Calculations with PBEsol in the unnamed plane-wave code provide the Debye temperature, shear modulus and volume per atom of the 15 crystals that contain oxygen gathered in the table below.

```
crystal           structure  elastic Debye temperature (K)  shear modulus (GPa)  volume per atom (Å³)
Sr2TiRuO6             Fm-3m                            602                101.1                11.822
ScTaO4                 P2_1                            550                 99.5                10.761
IrO2                   Pa-3                            539                153.8                 9.581
Ca2SiO4              P2_1/c                            526                 43.1                13.322
WO3                  P4/nmm                            517                 97.5                13.885
GaInO3                  R32                            491                 74.9                11.182
SrCaO2                P-3m1                            461                 52.0                14.989
IrW3O8                 Immm                            459                102.2                11.006
ZrCdO3     cubic perovskite                            444                 61.8                13.680
Zr3HfO8                C222                            370                 40.0                14.125
LaWO4                  Cmmm                            356                 49.7                14.236
TiBiO3     cubic perovskite                            347                 47.1                12.050
ScFeBi2O6                R3                            332                 43.0                12.923
Si2GeSnO8                C2                            329                 21.8                15.348
MoSnO5               Pmc2_1                            215                 11.7                16.184
```

- Among these crystals the volume per atom is largest for MoSnO5, at 16.184 Å³, and smallest for IrO2, at 9.581 Å³.
- Comparing the shear modulus with the volume per atom, one finds that a higher shear modulus goes with a smaller volume per atom in most of the table.
- A departure from this tendency is seen for WO3 and TiBiO3. Of the two, WO3 has the higher shear modulus, 97.5 GPa compared with 47.1 GPa, whereas its volume per atom, 13.885 Å³, is larger than the 12.050 Å³ of TiBiO3.